This table lists 11 single layers together with their mean nearest-neighbour distance and band gap, each computed with r2SCAN+D4 as implemented in the unnamed code.

```
crystal        mean nearest-neighbour distance (Å)  band gap (eV)
LuTlAsCl                                      2.82           2.20
LuInAsCl                                      2.80           2.10
NaLuAsCl                                      2.78           1.18
Bi4SeS5                                       2.78           1.35
In2TeSe                                       2.74           1.59
GaInTe2                                       2.69           1.77
Ga3InSe4                                      2.47           2.27
Al4In2TeSe3S2                                 2.43           2.41
GaN                                           1.83           2.77
AlN                                           1.79           3.47
BN                                            1.44           5.23
```

On the whole, the data show an inverse tendency, with a smaller band gap mostly found alongside a larger mean nearest-neighbour distance. LuTlAsCl and In2TeSe run counter to this tendency. The mean nearest-neighbour distance of LuTlAsCl (2.82 Å) exceeds that of In2TeSe (2.74 Å), whereas the band gap of LuTlAsCl (2.20 eV) is larger than that of In2TeSe (1.59 eV). BN shows the largest band gap of the set (5.23 eV). At the other end lies NaLuAsCl, with 1.18 eV.